Worked example: formation energy, mean nearest-neighbour distance and maximum atomic spin moment of crystals that contain manganese

The table below lists the formation energy, mean nearest-neighbour distance and maximum atomic spin moment of 12 crystals that contain manganese. All values were calculated with r2SCAN in the unnamed plane-wave code.

| crystal | structure | formation energy (eV/atom) | mean nearest-neighbour distance (Å) | max. spin moment of an atom (μB) |
|---|---|---|---|---|
| Th2MnN3 | Immm | -1.555 | 2.1368 | 2.417 |
| Mn2SiGe | P2_1 | -0.182 | 2.3706 | 2.431 |
| BaMnF6 | Fm-3m | -3.289 | 1.9036 | 2.571 |
| MnPt6O8 | Fm-3m | 0.001 | 2.1079 | 2.791 |
| MnCuO2 | I4_122 | -1.285 | 1.9344 | 3.227 |
| Mn3Co2Ni7 | P2/m | -0.159 | 2.4973 | 3.548 |
| Mn4Ni7Pt5 | Cmm2 | -0.373 | 2.5697 | 3.804 |
| MnFe2Pt5 | I4/mmm | -0.371 | 2.7314 | 4.077 |
| MnIn2F4 | I4/mmm | -2.187 | 2.2525 | 4.219 |
| MnTe | NiAs type | -0.574 | 2.9036 | 4.378 |
| K6MnCl8 | Fm-3m | -2.120 | 2.8601 | 4.502 |
| MnCd4Te4Se | R3m | -0.596 | 2.7551 | 4.578 |

A larger mean nearest-neighbour distance mostly goes with a larger maximum atomic spin moment in this table, but not in every case. The trend does not hold everywhere. Compared with MnCuO2, Mn2SiGe has a larger mean nearest-neighbour distance (2.3706 Å against 1.9344 Å), but its maximum atomic spin moment is smaller (2.431 μB against 3.227 μB). For MnTe, the mean nearest-neighbour distance is largest in the table, at 2.9036 Å. For BaMnF6, it is smallest, at 1.9036 Å.